The maximum atomic spin moment and change in volume per atom shown for these 8 point defects in crystals that contain oxygen come from PBEsol calculations run in VASP.

| crystal | crystal structure | defect | max. spin moment of an atom (μB) | change in volume (%) |
|---|---|---|---|---|
| LaTaO4 | Cmc2_1 | Hf-doped, cell of 24 atoms | 0.09 | 1.328 |
| ScGa2InO6 | R3 | Pb-doped, cell of 40 atoms | 0.22 | 1.394 |
| SiO2 | C2 | 25% Al | 0.29 | 6.276 |
| SnSiO4 | C222_1 | 6.25% P | 0.37 | 5.255 |
| ZrHfO4 | P2_1/m | 6.25% N | 0.42 | 0.695 |
| In6WO12 | R-3 | 4.17% N | 0.48 | 0.543 |
| TiNiO3 | R-3 | In-doped, cell of 40 atoms | 1.44 | 1.208 |
| MnSe2O6 | P2_1/c | 25% Sb | 2.55 | -0.478 |

The largest change in volume per atom is found for SiO2 with 25% Al and the smallest for MnSe2O6 with 25% Sb, with 6.276 % and -0.478 %. As a rule, the change in volume per atom is smaller where the maximum atomic spin moment is larger, with some exceptions. One exception is SiO2 with 25% Al. It has a larger maximum atomic spin moment than Hf-doped LaTaO4, 0.29 μB against 0.09 μB, but a larger change in volume per atom, 6.276 % against 1.328 %.